The values of density of states near the Fermi level and maximum atomic spin moment below were calculated, not measured. They cover 10 films that contain manganese and were obtained with PW91 in SIESTA 5.4.2. The geometries used here were relaxed with PBEsol first.

```
crystal         crystal structure                     film  DOS within 0.2 eV of the Fermi level (states/eV per atom)  max. spin moment of an atom (μB)
MnPdTe2(11-20)              P-3m1                    6.2 Å                                                      0.519                               3.9
MnFeNiPd(110)                P4mm                    5.7 Å                                                      0.748                               4.2
MnRh(110)               CsCl type                    4.2 Å                                                      1.248                               3.8
MnRh2Ge(110)              Heusler                    8.5 Å                                                      0.559                               4.2
MnPt3(111)             Cu3Au type                    4.5 Å                                                      1.017                               4.1
Mn3Fe2O5(001)                   –  11 Å, Fe at the surface                                                      0.784                               4.2
Mn2CoNi(110)               P4/mmm                    8.1 Å                                                      1.097                               3.6
Mn3Sn(0001)              P6_3/mmc                    8.5 Å                                                      0.986                               3.0
Mg2Mn3O5(001)                   –  11 Å, Mg at the surface                                                      0.259                               4.4
MnNi3(111)             Cu3Au type                    6.1 Å                                                      1.144                               3.7
```

MnRh(110) has the highest density of states near the Fermi level in the table, at 1.248 states/eV per atom. Mg2Mn3O5(001) has the lowest, at 0.259 states/eV per atom. On the whole, the maximum atomic spin moment drops as the density of states near the Fermi level rises. MnRh(110) and Mn3Sn(0001) go against the tendency. The density of states near the Fermi level is higher for MnRh(110), at 1.248 states/eV per atom against 0.986 states/eV per atom. Its maximum atomic spin moment is still larger, at 3.8 μB against 3.0 μB. A further exception is Mn3Fe2O5(001) compared with MnPdTe2(11-20). The density of states near the Fermi level of Mn3Fe2O5(001) is higher: 0.784 states/eV per atom versus 0.519 states/eV per atom. Its maximum atomic spin moment is still larger: 4.2 μB versus 3.9 μB.